### Minimum direct gaps of crystals of two elements

Below are minimum direct gaps of 12 crystals of two elements. They come from PW91 calculations run in Elk 10.4.9. All structures come from an earlier relaxation with PBE. The formula of each crystal fixes its mean atomic mass. The calculations play no part in it.

```
crystal	minimum direct gap (eV)	mean atomic mass (u)
ZnS (P6_3mc)	2.011	49
ScN (P6_3/mmc)	1.171	29
ZnSe (zinc blende)	1.101	72
BN (wurtzite)	8.267	12
ZnTe (P6_3mc)	1.041	96
GaN (wurtzite)	1.719	42
WO3 (ReO3 type)	1.661	58
GaN (rock salt)	2.386	42
CdTe (zinc blende)	0.533	120
GeTe (R3m)	0.750	100
TiO2 (rutile)	1.833	27
SiO2 (rutile)	5.046	20
```

Where the mean atomic mass is higher, the minimum direct gap is usually smaller. One exception involves ZnS and ScN. Of the two, ZnS has the higher mean atomic mass, 49 u to 29 u. Its minimum direct gap, at 2.011 eV, is larger than the 1.171 eV of ScN.